### Crystals of space group C2/m: band gap and maximum zone-centre phonon frequency without LO shift

Below are band gap and maximum zone-centre phonon frequency without LO shift of 13 crystals of space group C2/m. All values were calculated with PBE+D3(BJ) using the unnamed plane-wave code.

\begin{tabular}{lrr}
\hline
crystal & band gap (eV) & max. phonon at Γ, no LO shift (cm⁻¹) \\
\hline
Sb4Te3S3 & 0.00 & 243 \\
Bi2Sb2Te3S3 & 0.15 & 233 \\
As2Te3 & 0.17 & 190 \\
Sc2Sb2Te3S3 & 0.18 & 286 \\
CuAsBr4 & 0.23 & 222 \\
PtSnSe2S2 & 0.24 & 316 \\
As2Se3 & 0.52 & 241 \\
InS & 0.73 & 290 \\
Sb2S3 & 0.79 & 316 \\
As2S3 & 0.85 & 338 \\
LiAsI4 & 1.38 & 258 \\
GePbF8 & 1.86 & 742 \\
LiAsF4 & 2.65 & 452 \\
\hline
\end{tabular}

Of all entries, LiAsF4 reaches the largest band gap (2.65 eV), while Sb4Te3S3 has the smallest (0.00 eV). The maximum zone-centre phonon frequency without LO shift and the band gap tend to increase together across the table. Compare PtSnSe2S2 with LiAsI4: maximum zone-centre phonon frequency without LO shift 316 cm⁻¹ and 258 cm⁻¹, band gap 0.24 eV and 1.38 eV. Here the higher maximum zone-centre phonon frequency without LO shift comes with the smaller band gap. Replacing one element by its heavier group neighbours lowers the band gap each time: As2S3 0.85 eV, As2Se3 0.52 eV, As2Te3 0.17 eV. As is usual for PBE+D3(BJ), these band gaps are likely smaller than the measured ones.